Below are elastic constant C11, lattice parameter a and elastic constant C13 of 17 crystals of space group P-42m, all computed with SevenNet-0 using SevenNet.

```
crystal	C11 (GPa)	a (Å)	C13 (GPa)
ZrHf2NbO8	373	5.089	92.40
ScAl2InN4	217	4.654	140.68
YAl2InN4	192	4.746	120.12
ScGa2InN4	188	4.740	121.79
Zr2HfSnO8	166	5.206	128.28
YGa2InN4	162	4.839	104.40
MgZn2CuO4	139	4.583	120.69
MgZn2SnO4	122	4.853	89.02
MgZn2GeO4	119	4.743	94.62
Si5Sn2C	99	5.237	62.38
Si5GeSn2	96	5.706	51.73
MgZn6CdS8	89	5.543	54.87
Ga4SbAsP2	86	5.684	47.21
CaZn6CdS8	82	5.622	53.24
Si5Sn2Pb	79	6.032	47.25
In4SbAsP2	63	6.156	34.95
LiAgO	53	4.528	47.00
```

- With 373 GPa, ZrHf2NbO8 tops the table in elastic constant C11. At the bottom is LiAgO, with 53 GPa.
- Where the elastic constant C11 is higher, the elastic constant C13 is usually higher too.
- Compared with Zr2HfSnO8, ZrHf2NbO8 has a higher elastic constant C11 (373 GPa, 166 GPa) and still a lower elastic constant C13 (92.40 GPa, 128.28 GPa).
- The 4 crystals that contain nitrogen have a mean elastic constant C11 of 190 GPa, the others one of 120 GPa.